We look at the lattice parameter a and density of 7 crystals of space group I-42d that contain sulfur. The numbers are calculated, not measured. The method is SevenNet-l3i5, and the program is SevenNet. The mean atomic mass follows from the formula, not from the calculations.

\begin{tabular}{lrrr}
\hline
crystal & mean atomic mass (u) & a (Å) & density (g/cm³) \\
\hline
SiS2 & 30.7 & 5.68 & 2.2 \\
ZnBeS2 & 34.6 & 5.19 & 3.4 \\
AlCuS2 & 38.7 & 5.33 & 3.4 \\
AlAgS2 & 49.7 & 5.75 & 3.8 \\
AgGaS2 & 60.4 & 5.79 & 4.5 \\
InAgS2 & 71.7 & 5.93 & 4.7 \\
AlAuS2 & 72.0 & 5.72 & 5.5 \\
\hline
\end{tabular}

Crystals with a larger lattice parameter a mostly have a higher mean atomic mass as well. This is a tendency, not a strict rule. An exception appears with AgGaS2 and AlAuS2. Of the two, AgGaS2 has the larger lattice parameter a: 5.79 Å versus 5.72 Å. Its mean atomic mass, however, is lower: 60.4 u versus 72.0 u.